Gap between filled and empty levels and defect formation energy for a set of point defects in crystals that contain cadmium

The table lists 13 point defects in crystals that contain cadmium together with their gap between filled and empty levels and defect formation energy, calculated with PBEsol in Quantum ESPRESSO.

| crystal | crystal structure | defect | gap between filled and empty levels (eV) | defect formation energy (eV) |
|---|---|---|---|---|
| ZnCd3Te3Se | R3m | Te-on-Zn antisite, cell of 32 atoms | 0.00 | 2.220 |
| CdTe | zinc blende | Cd interstitial, cell of 33 atoms | 0.14 | 2.469 |
| In2CdSe4 | P-42m | F interstitial, cell of 29 atoms | 0.00 | −1.567 |
| Cd3HgTe4 | Pm | Hg-on-Cd antisite (site 2 of 3), cell of 32 atoms | 0.12 | 0.519 |
| ZnCd2HgS4 | P3m1 | Zn vacancy, cell of 31 atoms | 0.00 | 3.659 |
| Cd2SeS | Cm | S vacancy (site 1 of 3), cell of 35 atoms | 1.31 | 2.731 |
| MgZn2CdO4 | Pm | Li interstitial, cell of 33 atoms | 0.00 | −0.509 |
| CdSi2SnO6 | C2/c | Sn-on-Cd antisite, cell of 40 atoms | 2.65 | 0.636 |
| Cd5Te3Se2 | Cm | Se-on-Te antisite (site 2 of 3), cell of 30 atoms | 0.39 | −0.352 |
| CdSe | wurtzite | H interstitial, cell of 37 atoms | 0.00 | 1.595 |
| MgCdTe2 | P3m1 | Mg interstitial, cell of 37 atoms | 0.42 | 0.575 |
| Cd2TeSe | P-4m2 | Te-on-Se antisite, cell of 32 atoms | 0.44 | 0.360 |
| Mg5CdO6 | C2/m | Mg vacancy (site 2 of 3), cell of 23 atoms | 0.00 | 7.734 |

A relation between the gap between filled and empty levels and the defect formation energy is not apparent from these data. Each defect is neutral, and its energy is computed for atoms exchanged with the pure elements.